Below are calculated maximum gap near the Fermi level and maximum atomic spin moment for 12 point defects in crystals that contain zinc. The calculations used HSE06 and ran in the unnamed plane-wave code. Before these calculations, the structures had been relaxed with PBEsol.

```
crystal     crystal structure                                                                defect  max. gap near the Fermi level (eV)  max. spin moment of an atom (μB)
Zn5CdO6                  P3m1                                            Ag-doped, cell of 48 atoms                                 1.2                               0.3
MgZn7O8                  Amm2                                                               4.17% N                                 1.2                               0.5
Mg2Zn5O7                  R3m                                            Ag-doped, cell of 42 atoms                                 1.6                               0.4
CaZnO2                   P3m1                                            Cu-doped, cell of 48 atoms                                 1.4                               0.6
MgZn6CdO8                  Cm                                             N-doped, cell of 32 atoms                                 1.5                               0.5
MgZnSi2N4                  Pc                            Si vacancy (site 1 of 2), cell of 31 atoms                                 2.3                               0.6
Mg4ZnO5                  Immm                                             N-doped, cell of 50 atoms                                 3.2                               0.5
ZnO                  wurtzite                                             N-doped, cell of 36 atoms                                 1.8                               0.4
MgZnO2                   R-3m                      25% Au, −1.5% biaxial strain in the (0001) plane                                 1.7                               0.5
Zn3GaInO6                 R3m                                            Cd-doped, cell of 44 atoms                                 2.3                               0.2
Mg3ZnSi4N8                 P1                             N vacancy (site 4 of 8), cell of 31 atoms                                 1.9                               0.1
ZnCdSeS                  Pmm2  Mn-doped, +0.75% biaxial strain in the (100) plane, cell of 32 atoms                                 1.9                               4.3
```

Does the maximum gap near the Fermi level follow the maximum atomic spin moment here? Not in any clear way.